Crystals of two elements: calculated density, density of states near the Fermi level and mean nearest-neighbour distance

Calculations with PBEsol in Quantum ESPRESSO 7.5 provided the density, density of states near the Fermi level and mean nearest-neighbour distance of the 18 crystals of two elements listed here.

```
crystal           density (g/cm³)  DOS within 0.2 eV of the Fermi level (states/eV per atom)  mean nearest-neighbour distance (Å)
ZrBe5 (P6/mmm)                3.7                                                       0.25                               2.2396
Fe3Sn (Fm-3m)                 9.2                                                       0.83                               2.5637
IrSi (CsCl type)             13.9                                                       1.12                               2.5780
Nb2C (CdI2 type)              7.9                                                       0.47                               2.1793
MnFe (R-3m)                   9.1                                                       1.59                               2.4250
Zr2Cu (I4/mcm)                7.4                                                       1.27                               2.6893
Li2I3 (R-3c)                  4.6                                                       0.97                               2.8246
CuSe (wurtzite)               6.0                                                       0.70                               2.3296
TaAs (WC type)               12.5                                                       0.14                               2.6054
Ti3Al5 (Pmmm)                 3.7                                                       0.58                               2.7405
SbO2 (I4_1/amd)               5.5                                                       0.23                               2.1385
ZrHf3 (Pmm2)                 11.9                                                       0.83                               3.1044
NbAu2 (P6/mmm)               16.0                                                       0.33                               2.6874
In5Sn (C2/m)                  7.6                                                       0.46                               3.2457
ZrPd (CsCl type)              9.1                                                       1.13                               2.8648
IrSn (P6/mmm)                13.2                                                       0.30                               2.7165
PtIr7 (Cmmm)                 22.6                                                       0.98                               2.6978
ScNb3 (P2/m)                  7.3                                                       1.33                               2.8117
```

A mean density of 16.6 g/cm³ is found for the 3 crystals that contain iridium, against 8.1 g/cm³ for the remaining ones. No clear link between the density and the mean nearest-neighbour distance is apparent in these data.